Calculation of formation energy and mean nearest-neighbour distance for crystals of three elements

For 9 crystals of three elements, the formation energy and mean nearest-neighbour distance were calculated with MACE at the MACE-MPA-0+D3(BJ) level. The results are given in the table.

```
crystal   structure  formation energy (eV/atom)  mean nearest-neighbour distance (Å)
Ga3InP4         R3m                     -0.3253                                2.381
Ga2Se2S3       C2/m                     -0.4387                                2.377
ZrHf3Se8      P-3m1                     -1.3725                                2.669
ZrSi2N4          Pm                     -1.0980                                1.796
AlGaO3           R3                     -2.6627                                1.889
Bi2TeSe2       R-3m                     -0.3550                                2.949
GaCuBr4        P2/m                     -0.8091                                2.572
MgSiO3         C2/c                     -3.0419                                1.705
BiSb5Se6       P3m1                     -0.2832                                2.855
```

The largest mean nearest-neighbour distance in the table is found for Bi2TeSe2 (2.949 Å), and the smallest for MgSiO3 (1.705 Å). Where the formation energy is higher, the mean nearest-neighbour distance is mostly larger too. Ga2Se2S3 goes against this: its formation energy is higher than that of ZrHf3Se8 (-0.4387 eV/atom against -1.3725 eV/atom), yet its mean nearest-neighbour distance is smaller (2.377 Å against 2.669 Å).